For 8 crystals of space group R-3m, the density of states near the Fermi level and Fermi velocity were calculated with PW91, using VASP 6.6.1, and are collected in the table below. These calculations use structures that had already been relaxed with PBEsol.

| crystal | DOS within 0.2 eV of the Fermi level (states/eV per atom) | mean Fermi velocity (×10⁵ m/s) |
|---|---|---|
| AlAg | 0.347 | 9.460 |
| ZnCu | 0.268 | 11.730 |
| ZrTaC2 | 0.282 | 7.268 |
| Ba2N | 0.656 | 2.767 |
| RhRu | 0.995 | 6.253 |
| FeCuSe2 | 0.795 | 3.452 |
| NiPd | 1.587 | 2.894 |
| NiGe | 0.655 | 4.375 |

The highest density of states near the Fermi level belongs to NiPd, at 1.587 states/eV per atom. The lowest density of states near the Fermi level belongs to ZnCu, at 0.268 states/eV per atom. On the whole, the Fermi velocity and the density of states near the Fermi level move in opposite directions: where the Fermi velocity is higher, the density of states near the Fermi level is mostly lower. Compare RhRu with Ba2N: the Fermi velocity is higher for RhRu (6.253 ×10⁵ m/s) than for Ba2N (2.767 ×10⁵ m/s), while the density of states near the Fermi level of RhRu (0.995 states/eV per atom) is higher than that of Ba2N (0.656 states/eV per atom). This is an exception to the tendency.